This table records the density and lattice parameter a calculated for 8 crystals with the bcc structure. VASP was used with BLYP throughout.

```
crystal	density (g/cm³)	a (Å)
Ca	1.6	4.39
Al	2.5	3.32
Pt	19.4	3.22
K	0.9	5.32
Ir	19.9	3.17
Na	1.0	4.20
Ta	16.0	3.35
Rh	11.1	3.13
```

Of the crystals in the table, K had the largest lattice parameter a, at 5.32 Å, and Rh the smallest, at 3.13 Å. In most cases, a higher density went with a smaller lattice parameter a. Pt and Rh went against this. With a density of 19.4 g/cm³, Pt exceeded Rh, at 11.1 g/cm³, yet the lattice parameter a of Pt was 3.22 Å and thus larger than the 3.13 Å of Rh.